This table collects calculated elastic constant C13 and lattice parameter c for 11 crystals of space group P-62m that contain germanium. The calculations used PBEsol and were carried out in the unnamed code.

```
crystal      C13 (GPa)  c (Å)
YAgGe             68.5   4.18
ScNiGe           102.8   3.91
Zr3Ti3SiGe2      106.0   3.71
TiNbGe           132.2   3.56
TiNiGe           133.9   3.67
AlFe6Ge2         138.9   2.66
TiWGe            143.5   3.27
GaFe6Ge2         148.8   2.69
TiRuGe           157.4   3.57
Fe6Ge2C          170.1   2.89
W6Si2Ge          240.9   3.06
```

Across the table, YAgGe is at the top end of the lattice parameter c range with 4.18 Å, and AlFe6Ge2 is at the bottom end with 2.66 Å. As a rule, the elastic constant C13 falls as the lattice parameter c rises, although individual crystals deviate. The tendency does not hold for TiRuGe and AlFe6Ge2. Although TiRuGe has a larger lattice parameter c (3.57 Å against 2.66 Å), its elastic constant C13 is higher (157.4 GPa against 138.9 GPa).